This table gives calculated density of states near the Fermi level, density and lattice parameter a for 9 crystals with the cubic Laves structure that contain magnesium. All values come from PBEsol calculations that we run in VASP 6.6.1.

```
crystal  DOS within 0.2 eV of the Fermi level (states/eV per atom)  density (g/cm³)  a (Å)
MgAu2                                                        0.419            12.28  7.676
MgRu2                                                        1.339             8.04  7.205
MgAg2                                                        0.398             7.07  7.670
MgCu2                                                        0.411             6.01  6.942
Mg2Hf                                                        1.610             5.99  7.956
LuMg2                                                        0.935             5.10  8.349
Mg2Zr                                                        1.709             3.60  8.022
YMg2                                                         1.122             3.01  8.469
Li2Mg                                                        0.533             1.08  7.775
```

The lattice parameter a ranges from 6.942 Å for MgCu2 up to 8.469 Å for YMg2. Most crystals follow one pattern here: the higher the density, the smaller the lattice parameter a. Compared with MgCu2, MgAu2 goes against the trend. It has a higher density, 12.28 g/cm³ instead of 6.01 g/cm³, and still its lattice parameter a of 7.676 Å is larger than the 6.942 Å of MgCu2. We find a further exception in LuMg2 and Li2Mg. Although LuMg2 has the higher density (5.10 g/cm³ for LuMg2, 1.08 g/cm³ for Li2Mg), its lattice parameter a of 8.349 Å is larger than the 7.775 Å of Li2Mg.